### Overview of the calculated maximum shift of a host atom and defect formation energy of point defects in crystals that contain zirconium

The maximum shift of a host atom and defect formation energy of 10 point defects in crystals that contain zirconium are listed in the table below. All values were calculated with rVV10 in the unnamed plane-wave code.

| crystal | crystal structure | defect | max. shift of a host atom (Å) | defect formation energy (eV) |
|---|---|---|---|---|
| Zr2Hf3SeS9 | Cm | Hf vacancy (next to 4 S and 2 Se), cell of 29 atoms | 0.8 | 6.973 |
| ZrSnS4 | P2/m | Zr vacancy, cell of 23 atoms | 0.9 | 6.391 |
| Zr3PtTe4S4 | Pm | S vacancy (site 3 of 4), cell of 23 atoms | 0.1 | 3.888 |
| ZrMoTe4 | P2_1/m | Zr vacancy, cell of 23 atoms | 0.5 | 3.792 |
| ZrI2Cl2 | P2/c | I vacancy, cell of 29 atoms | 0.7 | 2.552 |
| Zr3WSe6S2 | P3m1 | Se vacancy (site 3 of 6), cell of 35 atoms | 0.6 | 2.293 |
| ZrSnSe2S2 | P3m1 | Sn-on-Se antisite (next to 3 Sn), cell of 24 atoms | 0.1 | 1.177 |
| Zr2Hf3Se7S3 | P3m1 | Se-on-S antisite (site 3 of 3), cell of 45 atoms | 0.1 | 0.620 |
| ZrHf3S8 | C2/m | Zr-on-Hf antisite (site 1 of 2), cell of 24 atoms | 0.0 | -0.016 |
| Zr2TiSe4S2 | P3m1 | F interstitial, cell of 37 atoms | 0.4 | -2.094 |

In most cases, the maximum shift of a host atom is larger where the defect formation energy is higher. Counter to the trend, the S vacancy in Zr3PtTe4S4 shows a maximum shift of a host atom of 0.1 Å, which is smaller than the 0.6 Å found for the Se vacancy in Zr3WSe6S2, even though the S vacancy in Zr3PtTe4S4 has the higher defect formation energy (3.888 eV against 2.293 eV). Values of the defect formation energy range from -2.094 eV for the F interstitial in Zr2TiSe4S2 to 6.973 eV for the Hf vacancy in Zr2Hf3SeS9.

All defects considered are neutral. Their energies are given for atoms exchanged with the pure elements.